Collected here are the volume per atom, density and Fermi velocity of 7 crystals of four elements, as obtained from MS2 calculations in VASP.

| crystal | volume per atom (Å³) | density (g/cm³) | mean Fermi velocity (×10⁵ m/s) |
|---|---|---|---|
| CoNiSiGe (P4mm) | 11.6 | 7.83 | 5.21 |
| TiNbGeC (R3m) | 13.8 | 6.77 | 4.43 |
| ZrHClO (Pmm2) | 13.9 | 4.30 | 2.35 |
| AlCuAgRh (F-43m) | 13.9 | 8.98 | 6.85 |
| AlGaSbN (Pmm2) | 18.2 | 5.30 | 8.65 |
| GaBSbAs (P3m1) | 19.3 | 5.95 | 8.45 |
| GaInSbN (Pmm2) | 20.6 | 6.47 | 7.74 |

At one end of the range lies AlGaSbN, with a Fermi velocity of 8.65 ×10⁵ m/s. At the other lies ZrHClO, with 2.35 ×10⁵ m/s. In most cases, a crystal with a larger volume per atom also has a higher Fermi velocity. An exception to the tendency is found in ZrHClO and CoNiSiGe, where the volume per atom is larger for ZrHClO (13.9 Å³ versus 11.6 Å³) while the Fermi velocity of ZrHClO is lower (2.35 ×10⁵ m/s versus 5.21 ×10⁵ m/s). The 3 crystals that contain gallium have a mean Fermi velocity of 8.28 ×10⁵ m/s, the others one of 4.71 ×10⁵ m/s.